The data cover 6 crystals of space group Cm. Their density, band gap and volume per atom were computed in the unnamed code at the r2SCAN level. The mean atomic mass follows directly from the formula of each crystal.

```
crystal    density (g/cm³)  mean atomic mass (u)  band gap (eV)  volume per atom (Å³)
ScAlGa4N6              5.1                    36            2.8                  11.7
Ga5As4P                5.1                    68            1.2                  22.2
Zn3CdSe4               5.4                    78            1.5                  24.2
ZnCd2TeS2              5.1                    80            1.2                  26.3
GeSn2C                 6.1                    81            0.0                  21.8
TaWN2                 13.2                    98            0.0                  12.4
```

- In most cases, the crystal with the higher mean atomic mass has the smaller band gap. Some pairs break this pattern.
- Against the trend, the band gap of Zn3CdSe4 is larger than that of Ga5As4P, at 1.5 eV against 1.2 eV. This holds although the mean atomic mass of Zn3CdSe4 is higher, at 78 u against 68 u.
- ZnCd2TeS2 and GeSn2C agree closely in mean atomic mass, with 80 u and 81 u. They differ clearly in band gap, with 1.2 eV and 0.0 eV.